### Computed density of states near the Fermi level, density and volume per atom across crystals that contain cobalt

For 7 crystals that contain cobalt, the density of states near the Fermi level, density and volume per atom were calculated with LDA using Quantum ESPRESSO. The results are given below. No calculation is involved in the mean atomic mass, which is determined by the formula.

| crystal | DOS within 0.2 eV of the Fermi level (states/eV per atom) | density (g/cm³) | volume per atom (Å³) | mean atomic mass (u) |
|---|---|---|---|---|
| CoRu2 (P-62m) | 1.14 | 12.0 | 12.027 | 87.0 |
| Co2Pd (CdI2 type) | 0.83 | 10.6 | 11.692 | 74.8 |
| ZrCo2 (cubic Laves) | 1.16 | 9.1 | 12.710 | 69.7 |
| AlGa2Co2 (P-3m1) | 0.77 | 7.4 | 12.829 | 56.9 |
| LaCo2Si2 (I4/mmm) | 0.72 | 6.8 | 15.237 | 62.6 |
| YCo2Si2 (I4/mmm) | 0.54 | 6.3 | 13.835 | 52.6 |
| ScCo2Si2 (I4/mmm) | 0.48 | 5.7 | 12.863 | 43.8 |

As a rule, though with exceptions, the crystals with a larger volume per atom have a lower density. LaCo2Si2 and ScCo2Si2 run against this tendency: LaCo2Si2 has the larger volume per atom (15.237 Å³ against 12.863 Å³), yet its density is higher (6.8 g/cm³ against 5.7 g/cm³). LaCo2Si2 is the denser of the two, although its volume per atom is larger than that of ScCo2Si2. The reason is the mean atomic mass, which is 62.6 u for LaCo2Si2 against 43.8 u for ScCo2Si2. Averaged over the 3 crystals that contain silicon, the volume per atom is 13.978 Å³, against 12.315 Å³ for the rest.